Below are the volume per atom and density of 9 crystals of four elements. All values were calculated with PBE using VASP.

| crystal | structure | volume per atom (Å³) | density (g/cm³) |
|---|---|---|---|
| KCr2FeO8 | C2/m | 16.12 | 2.81 |
| Na2TaNbS6 | R3 | 21.85 | 3.89 |
| Cs2ZrI2F4 | P4/mmm | 29.11 | 4.35 |
| AlCuMo2O8 | P2 | 10.59 | 5.36 |
| Zr2HfSiO8 | I-4m2 | 12.44 | 5.75 |
| NaLaSn2O6 | Amm2 | 13.64 | 6.03 |
| NbV2BC2 | P3m1 | 10.07 | 6.31 |
| Ti3WSi5Ge3 | P2 | 14.70 | 6.46 |
| HfTaV2N4 | P3m1 | 9.97 | 10.77 |

Density ranges from 2.81 g/cm³ for KCr2FeO8 to 10.77 g/cm³ for HfTaV2N4. The table shows a tendency for a larger volume per atom to go along with a lower density. Ti3WSi5Ge3 and AlCuMo2O8 go against this tendency. The volume per atom of Ti3WSi5Ge3 is larger (14.70 Å³ against 10.59 Å³), but its density is higher (6.46 g/cm³ against 5.36 g/cm³). Comparing Ti3WSi5Ge3 and AlCuMo2O8, the larger volume per atom of Ti3WSi5Ge3 would lower its density, but its atoms are heavier on average (57.15 u against 34.20 u). As density is the mean atomic mass over the volume per atom, this makes Ti3WSi5Ge3 the denser of the two. For NbV2BC2, volume per atom is 10.07 Å³ and density is 6.31 g/cm³. For HfTaV2N4, volume per atom is nearly the same at 9.97 Å³, while density is clearly different at 10.77 g/cm³. PBE usually gives volumes slightly larger than measured, and so densities slightly too low.